Calculated values of maximum atomic spin moment and maximum gap near the Fermi level for point defects in crystals that contain oxygen

The table lists the maximum atomic spin moment and maximum gap near the Fermi level of 10 point defects in crystals that contain oxygen, calculated with SCAN in VASP 6.6.1. Structural relaxation had been carried out beforehand with r2SCAN, and those structures were used without change.

| crystal | crystal structure | defect | max. spin moment of an atom (μB) | max. gap near the Fermi level (eV) |
|---|---|---|---|---|
| Cd2SnO4 | Pbam | Sn vacancy, cell of 27 atoms | 0.72 | 0.228 |
| Sn2SO3 | R-3m | Sn vacancy (6-fold site), cell of 23 atoms | 0.64 | 1.857 |
| LiBO2 | P2_1/c | N-doped, cell of 32 atoms | 0.61 | 2.871 |
| ScGa2InO6 | R3 | Ga vacancy (site 2 of 2), cell of 39 atoms | 0.54 | 2.629 |
| Al2SiO5 | P-1 | Cd-doped, cell of 32 atoms | 0.40 | 5.028 |
| SiO2 | C2 | H interstitial, cell of 25 atoms | 0.38 | 4.823 |
| ZrHfTi2O8 | Pm | P-doped, cell of 24 atoms | 0.36 | 1.284 |
| SnSiO4 | C222_1 | Sb-doped, cell of 24 atoms | 0.22 | 1.512 |
| ScTaSi2O8 | I-4m2 | Sb-doped, cell of 36 atoms | 0.20 | 2.824 |
| AgReO4 | I4_1/a | Ag vacancy, cell of 47 atoms | 0.12 | 2.470 |

The maximum gap near the Fermi level ranged from 0.228 eV for the Sn vacancy in Cd2SnO4 to 5.028 eV for Cd-doped Al2SiO5. The data gave no indication that the maximum atomic spin moment and the maximum gap near the Fermi level were related. Averaged over the 3 crystals that contain tin, the maximum gap near the Fermi level was 1.199 eV, whereas the average over the rest was 3.133 eV.